Calculations with LDA in Quantum ESPRESSO 7.5 gave mean nearest-neighbour distance and formation energy for 8 crystals of space group P4/mmm that contain iridium. The table collects the results. The mean atomic mass is taken from the formula, not from the calculations.

```
crystal    mean atomic mass (u)  mean nearest-neighbour distance (Å)  formation energy (eV/atom)
NiIrSi4                   60.54                               2.3528                     -0.5287
TaCuIr2                  157.23                               2.6606                     -0.4109
NbIrRu2                  121.82                               2.7128                     -0.3317
Al2Ir                     82.06                               2.5258                     -0.6493
Mn6NiIrN2                 60.86                               1.9733                     -0.3450
Co2IrSi3                  65.72                               2.3819                     -0.4753
NbCu2Ir                  103.05                               2.6077                     -0.0218
NbAl2Ir                   84.77                               2.7341                     -0.5082
```

At 2.7341 Å, NbAl2Ir has the largest mean nearest-neighbour distance in the table. At the other end stands Mn6NiIrN2, with 1.9733 Å. Where the mean atomic mass is higher, the mean nearest-neighbour distance is usually larger too. One exception is TaCuIr2. Its mean atomic mass of 157.23 u exceeds the 84.77 u of NbAl2Ir. Its mean nearest-neighbour distance, 2.6606 Å, is nevertheless smaller than the 2.7341 Å of NbAl2Ir.